For 14 crystals of space group Pm-3m, we report the formation energy and mean nearest-neighbour distance as obtained from calculations with r2SCAN, run in VASP. The mean atomic mass listed here follows from the formula and is therefore independent of the calculations.

```
crystal   formation energy (eV/atom)  mean atomic mass (u)  mean nearest-neighbour distance (Å)
Zn3PbTe4                       −0.20                 114.2                                2.984
Sr3BiAs                        −1.08                 109.4                                3.170
Cd3PbSe4                       −0.61                 107.5                                2.910
La3GaBr3                       −1.72                 103.7                                3.068
La4SeS3                        −2.39                  91.3                                2.971
HfNb3N4                        −1.27                  64.2                                2.232
Hf3NbO8                        −3.51                  63.0                                2.172
Ga4C                            0.74                  58.2                                2.331
Ni3IrSi8                       −0.42                  49.4                                2.349
CoNi3Si8                       −0.40                  38.3                                2.305
BaMg3O4                        −2.26                  34.3                                2.383
LaC6                            1.85                  30.1                                1.556
Ca3MgF8                        −4.09                  24.7                                2.248
CaMg3F8                        −3.81                  22.1                                2.173
```

Among the crystals listed, the largest mean nearest-neighbour distance belongs to Sr3BiAs (3.170 Å) and the smallest mean nearest-neighbour distance to LaC6 (1.556 Å). Across the table, crystals with a higher mean atomic mass tend to have a larger mean nearest-neighbour distance as well, although the trend is not strict.

One departure from this trend is HfNb3N4: its mean atomic mass of 64.2 u is higher than that of BaMg3O4 (34.3 u), yet its mean nearest-neighbour distance, 2.232 Å, is smaller than the 2.383 Å of BaMg3O4. In addition, the data set shows Hf3NbO8 with a higher mean atomic mass than CoNi3Si8 (63.0 u and 38.3 u, respectively), and Hf3NbO8 still ends up with a smaller mean nearest-neighbour distance, 2.172 Å as opposed to 2.305 Å.